Below are Debye temperature and elastic constant C44 for 16 crystals of space group I4/mmm. They come from calculations with PET-OMAD-S, carried out in UPET.

```
crystal,elastic Debye temperature (K),C44 (GPa)
VRh8,515.43,201.7
YSc4N5,815.45,149.8
YSc2AlN4,776.93,131.3
HfNi2Si2,393.68,90.7
W3As4,364.36,84.4
YNi2Si2,458.52,83.8
Hf2Hg,155.80,77.3
CaRu2P2,464.91,72.6
AlAg8,258.03,50.6
LaRu2P2,368.93,45.4
Ba3In2O5F2,313.11,30.4
Ba2HgH6,249.31,26.1
Ca4Bi2O,262.92,24.4
Ba2Sb,157.98,11.3
La3Te2S,167.95,9.7
KAgO,208.68,7.5
```

Broadly, a higher elastic constant C44 comes with a higher Debye temperature in this table, although the pattern is not strict. Hf2Hg and Ca4Bi2O go against this tendency. Hf2Hg has the higher elastic constant C44 (77.3 GPa against 24.4 GPa), yet its Debye temperature is lower (155.80 K against 262.92 K).

Among the 3 crystals that contain yttrium, the mean Debye temperature is 683.63 K, compared with 298.55 K for the remaining ones. Of all entries, YSc4N5 shows the highest Debye temperature (815.45 K) and Hf2Hg the lowest (155.80 K).